We start from a table of 8 point defects in crystals that contain tellurium. For each one it gives the outward shift of the neighbours, defect formation energy, maximum shift of a host atom and maximum gap near the Fermi level, as calculated with rVV10 in the unnamed code.

```
crystal,crystal structure,defect,mean outward shift of neighbours (Å),defect formation energy (eV),max. shift of a host atom (Å),max. gap near the Fermi level (eV)
Ge2As2Te5,P-3m1,"Te-on-As antisite, cell of 36 atoms",0.1,0.65,0.3,0.3
WMo3Te6Se2,P3m1,"Se-on-Te antisite (site 5 of 6), cell of 36 atoms",-0.1,-0.70,0.1,0.3
AlGa2Te3,C2/m,"Te vacancy (next to 3 Ga), cell of 35 atoms",-0.2,2.18,0.8,0.6
WMo3Te4Se4,Imm2,"Se vacancy (next to 1 Mo and 2 W), cell of 23 atoms",-0.1,2.95,0.2,0.5
Bi4Te3Se3,R3m,"Te vacancy (site 1 of 3), cell of 29 atoms",-0.2,1.56,0.2,0.3
GeSb2Te2Se2,R3m,"Te vacancy (3-fold site), cell of 27 atoms",-0.1,1.40,0.2,0.2
Ge4TeSeS2,Pm,"Ge-on-Se antisite, cell of 32 atoms",0.1,2.08,0.2,0.3
GeBi2Te4,R3m,"Te vacancy (next to 3 Bi), cell of 27 atoms",-0.1,1.56,0.2,0.3
```

The defect formation energy ranges from -0.70 eV for the Se-on-Te antisite in WMo3Te6Se2 up to 2.95 eV for the Se vacancy in WMo3Te4Se4. Crystals with a higher defect formation energy mostly have a larger maximum gap near the Fermi level as well. Check the Te vacancy in GeSb2Te2Se2 and the Se-on-Te antisite in WMo3Te6Se2 for yourself. The Te vacancy in GeSb2Te2Se2 has the higher defect formation energy (1.40 eV, against -0.70 eV for the Se-on-Te antisite in WMo3Te6Se2), yet its maximum gap near the Fermi level (0.2 eV) is smaller than that of the Se-on-Te antisite in WMo3Te6Se2 (0.3 eV). We consider neutral defects only, with energies given for atoms exchanged with the pure elements.